Maximum atomic spin moment and maximum gap near the Fermi level of point defects in crystals that contain oxygen

This entry covers 16 point defects in crystals that contain oxygen. Their maximum atomic spin moment and maximum gap near the Fermi level come from HISS calculations run in the unnamed code. The structures used here come from an earlier relaxation with r2SCAN.

```
crystal      crystal structure                                            defect  max. spin moment of an atom (μB)  max. gap near the Fermi level (eV)
LiRuBi2O6               P2_1/c               Bi-on-Li antisite, cell of 40 atoms                              1.87                                 1.4
Ba2ZrO4                 I4/mmm                        Sc-doped, cell of 35 atoms                              0.44                                 4.6
TiAl2O5                   Cmcm                        Zn-doped, cell of 48 atoms                              0.42                                 3.9
BaGeB2O6                   R-3                        Al-doped, cell of 70 atoms                              0.11                                 6.2
CoMoTeO6                     –  O vacancy (1-fold site), sheet, cell of 35 atoms                              2.72                                 2.2
ScNbO4                    P2/c                        Sn-doped, cell of 48 atoms                              0.40                                 4.8
Ba3MgTaNbO9               P3m1                 Nb interstitial, cell of 31 atoms                              1.45                                 2.6
PbO2                      Pbcn                        In-doped, cell of 24 atoms                              0.51                                 1.0
Ba2LaRuO6                  P-1                        Mn-doped, cell of 40 atoms                              2.88                                 0.9
Ta2O5                     Cmmm                         C-doped, cell of 28 atoms                              1.13                                 2.9
CaCl2O4                      –               Ca vacancy, sheet, cell of 27 atoms                              0.08                                 4.7
Ag6TeO6                    R-3                      Ag vacancy, cell of 25 atoms                              0.13                                 1.5
Li6PBrO5                 F-43m                       P vacancy, cell of 51 atoms                              1.19                                 3.5
Ti3PbO7                 P2_1/m                        In-doped, cell of 44 atoms                              0.34                                 3.1
Sr3V2O8                   R-3m                        Na-doped, cell of 26 atoms                              0.33                                 4.0
TiO2                    rutile                                          3.12% Br                              0.62                                 2.9
```

As a rule, the maximum atomic spin moment goes down as the maximum gap near the Fermi level goes up, though not in every case. The P vacancy in Li6PBrO5 does not fit this tendency. Its maximum gap near the Fermi level is larger than that of the Ag vacancy in Ag6TeO6 (3.5 eV against 1.5 eV), yet its maximum atomic spin moment is larger (1.19 μB against 0.13 μB). Likewise, the Nb interstitial in Ba3MgTaNbO9 does not follow the pattern relative to In-doped PbO2. Its maximum gap near the Fermi level is larger (2.6 eV, compared with 1.0 eV for In-doped PbO2), and yet its maximum atomic spin moment of 1.45 μB is larger than the value of 0.51 μB for In-doped PbO2.